Calculated lattice parameter a, maximum atomic spin moment and density for crystals with the rock-salt structure that contain phosphorus

The table covers 6 crystals with the rock-salt structure that contain phosphorus. Its columns give the lattice parameter a, maximum atomic spin moment and density, computed with PBEsol in VASP.

```json
[
  {"crystal": "TmP", "a (Å)": 5.53, "max. spin moment of an atom (μB)": 1.5, "density (g/cm³)": 7.836},
  {"crystal": "ErP", "a (Å)": 5.54, "max. spin moment of an atom (μB)": 2.6, "density (g/cm³)": 7.742},
  {"crystal": "HoP", "a (Å)": 5.55, "max. spin moment of an atom (μB)": 3.7, "density (g/cm³)": 7.630},
  {"crystal": "DyP", "a (Å)": 5.58, "max. spin moment of an atom (μB)": 4.8, "density (g/cm³)": 7.404},
  {"crystal": "GdP", "a (Å)": 5.65, "max. spin moment of an atom (μB)": 6.8, "density (g/cm³)": 6.919},
  {"crystal": "CeP", "a (Å)": 5.71, "max. spin moment of an atom (μB)": 0.3, "density (g/cm³)": 6.100}
]
```

TmP has the highest density in the table, at 7.836 g/cm³. CeP has the lowest density, at 6.100 g/cm³. Sorted by lattice parameter a, the crystals fall in exactly the reverse order to that by density. There is no exception.